For 12 point defects in crystals that contain arsenic, the maximum gap near the Fermi level and change in volume per atom were calculated with PBE in VASP 6.6.1 and are given below.

```
crystal,crystal structure,defect,max. gap near the Fermi level (eV),change in volume (%)
Al2InAsP2,P3m1,11.1% Cd,0.707,-0.33
K5Sr2As3,I4/mmm,"Se-doped, cell of 30 atoms",0.333,0.58
Ga4As3P,P3m1,"Al-doped, cell of 32 atoms",0.470,-0.01
Ga4AsP3,Cm,8.33% Si,0.942,0.44
Al4Sb2AsP,P-42m,"Cd-doped, cell of 32 atoms",0.435,0.89
Al4SbAs3,R3m,"Te-doped, cell of 32 atoms",0.577,1.82
GaAlAs2,P3m1,"Si-doped, cell of 36 atoms",0.575,0.02
SrMg2As2,P-3m1,"8.33% In, −3% biaxial strain in the (0001) plane",1.120,0.29
Ga5AsP4,I-4,"Sb-doped, cell of 40 atoms",1.194,1.19
Cd2As2O7,C2/m,"N-doped, cell of 33 atoms",0.864,0.27
Ga5As3P2,R3m,"Si-doped, cell of 30 atoms",0.371,-0.42
Al2AsP,R3m,"S-doped, cell of 28 atoms",1.518,-1.54
```

The change in volume per atom ranges from -1.54 % for S-doped Al2AsP to 1.82 % for Te-doped Al4SbAs3. The maximum gap near the Fermi level does not follow the change in volume per atom in any clear way.